Using MACE with MACE-MPA-0, we computed the formation energy and volume per atom of 12 crystals of space group P-6m2, and the table reports the results. The mean atomic mass is given for reference and follows from the formula, not from the calculations.

<table>
<tr><th>crystal</th><th>formation energy (eV/atom)</th><th>volume per atom (Å³)</th><th>mean atomic mass (u)</th></tr>
<tr><td>FeCo3</td><td>0.044</td><td>11.3</td><td>58.16</td></tr>
<tr><td>FeNi3</td><td>-0.005</td><td>11.2</td><td>57.98</td></tr>
<tr><td>CoPtSeS</td><td>-0.044</td><td>15.9</td><td>91.26</td></tr>
<tr><td>LaNi4Au</td><td>-0.294</td><td>16.0</td><td>95.11</td></tr>
<tr><td>RbNbNCl</td><td>-0.417</td><td>18.0</td><td>56.96</td></tr>
<tr><td>Al3Cu3Pt2</td><td>-0.485</td><td>15.0</td><td>82.72</td></tr>
<tr><td>CrMoP2</td><td>-0.562</td><td>13.5</td><td>52.47</td></tr>
<tr><td>ScAl2P3</td><td>-0.678</td><td>16.9</td><td>31.97</td></tr>
<tr><td>Sc2GaP3</td><td>-0.853</td><td>18.5</td><td>42.09</td></tr>
<tr><td>HfTa3N4</td><td>-1.276</td><td>10.9</td><td>97.17</td></tr>
<tr><td>ZnAl2GeO6</td><td>-2.109</td><td>11.0</td><td>28.80</td></tr>
<tr><td>BaSrO2</td><td>-2.659</td><td>19.6</td><td>64.24</td></tr>
</table>

The volume per atom ranges from 10.9 Å³ for HfTa3N4 to 19.6 Å³ for BaSrO2. The data give no clear sign that the volume per atom depends on the formation energy.